# Calculated values of formation energy, transverse speed of sound and elastic constant C11 for crystals that contain aluminium

The following table gives the formation energy, transverse speed of sound and elastic constant C11 for 17 crystals that contain aluminium. These values come from PBEsol calculations carried out in the unnamed code.

| crystal | formation energy (eV/atom) | transverse speed of sound (km/s) | C11 (GPa) |
|---|---|---|---|
| CaZrAl2O6 (P4/mmm) | -3.0136 | 5.40 | 399.51 |
| ScAl2GaO6 (R3) | -2.8883 | 4.82 | 388.84 |
| V2AlN (P6_3/mmc) | -0.9043 | 5.15 | 356.69 |
| Mg2AlCuSe4 (I-42m) | -0.8906 | 2.21 | 72.90 |
| Al2GaB3N6 (P3m1) | -0.8743 | 5.91 | 423.49 |
| ThAl2Au2 (P4/nmm) | -0.7316 | 2.11 | 197.90 |
| AlAgSiS4 (I-4) | -0.7277 | 2.47 | 62.31 |
| TiAl2Ir (I-4m2) | -0.6566 | 2.92 | 240.27 |
| Al2GaCo3 (P4/mmm) | -0.5267 | 3.85 | 291.72 |
| Mg2AlAuTe4 (I-42m) | -0.5168 | 1.66 | 56.98 |
| Al4Ni3Ag (P4/mmm) | -0.4963 | 3.18 | 195.96 |
| AlGaIn2Se6 (P-6m2) | -0.4600 | 1.89 | 86.25 |
| Ti4Al3 (P6_3/m) | -0.3393 | 4.08 | 207.81 |
| Al5CuWMo (P4/mmm) | -0.1977 | 3.98 | 266.69 |
| TiAl10W (P312) | -0.1738 | 3.96 | 191.68 |
| TiAlCuAg (P4mm) | -0.1686 | 2.74 | 184.76 |
| AlIn3N4 (R-3m) | -0.1111 | 3.79 | 348.53 |

Crystals with a higher elastic constant C11 tend to have a higher transverse speed of sound as well. The trend does not hold for TiAl2Ir and TiAl10W. Although the elastic constant C11 of TiAl2Ir is higher (240.27 GPa compared with 191.68 GPa), its transverse speed of sound is lower, at 2.92 km/s against 3.96 km/s. A further exception involves AlIn3N4 and Ti4Al3: AlIn3N4 has the higher elastic constant C11 (348.53 GPa against 207.81 GPa for Ti4Al3), while its transverse speed of sound (3.79 km/s) is lower than that of Ti4Al3 (4.08 km/s). Al2GaB3N6 has the highest transverse speed of sound in the table, and Mg2AlAuTe4 has the lowest transverse speed of sound. Separating the 3 crystals that contain nitrogen from the rest gives a mean transverse speed of sound of 4.95 km/s for this group and 3.23 km/s for the remainder. Calculations of this kind do not show whether all of these crystals can be made, and some exist only on paper.